The table lists the shear modulus, density and Debye temperature of 8 crystals of space group Imm2. All values were calculated with SevenNet-l3i5 in SevenNet.

\begin{tabular}{lrrr}
\hline
crystal & shear modulus (GPa) & density (g/cm³) & elastic Debye temperature (K) \\
\hline
Zn3Sn2O5 & 9.1 & 5.67 & 174 \\
YNbO4 & 17.4 & 3.01 & 287 \\
Al2In3Sb3As2 & 17.7 & 4.86 & 202 \\
AlIn2SbAs2 & 20.4 & 4.91 & 219 \\
AlB2As3 & 43.7 & 4.68 & 400 \\
ScAlGaN3 & 99.1 & 5.07 & 682 \\
ZrHf3TiN5 & 121.8 & 10.79 & 495 \\
TiTaNbC3 & 178.9 & 9.03 & 662 \\
\hline
\end{tabular}

Among these crystals, the shear modulus of TiTaNbC3 is highest, at 178.9 GPa. The shear modulus of Zn3Sn2O5 is lowest, at 9.1 GPa. The table shows a trend. Where the shear modulus is higher, the Debye temperature is mostly higher. The trend does not hold for Al2In3Sb3As2 and YNbO4. Shear modulus: 17.7 GPa for Al2In3Sb3As2, 17.4 GPa for YNbO4. Debye temperature: 202 K for Al2In3Sb3As2, 287 K for YNbO4. So Al2In3Sb3As2 has the higher shear modulus, but its Debye temperature is lower. Mean shear modulus: 27.3 GPa for the 3 crystals that contain arsenic, 85.3 GPa for the others.